Crystals that contain sulfur: band gaps

The data cover 11 crystals that contain sulfur. Their band gaps were computed in Quantum ESPRESSO at the LDA level. Atomic positions and cells were relaxed beforehand with PBE. No calculation was needed for the mean atomic mass. The formula determines it.

| crystal | mean atomic mass (u) | band gap (eV) |
|---|---|---|
| VZnSO2 (P4/mmm) | 36 | 0.00 |
| LaAgSO (P4/nmm) | 74 | 1.17 |
| Sr2SI2 (Ibam) | 92 | 2.83 |
| NbInS4 (Cmmm) | 56 | 0.00 |
| ScGaS3 (R3c) | 42 | 1.26 |
| SnS2 (Fd-3m) | 61 | 0.99 |
| Cd2SeSO8 (Amm2) | 39 | 1.88 |
| TaNbCu2S6 (Pmc2_1) | 59 | 0.29 |
| Pb4Se3S (Pm-3m) | 137 | 0.22 |
| PdS (NiAs type) | 69 | 0.00 |
| CuS (P4_2/mmc) | 48 | 0.00 |

The band gap varies without a clear pattern when the crystals are compared by mean atomic mass. With LDA, calculated band gaps usually fall short of measured ones.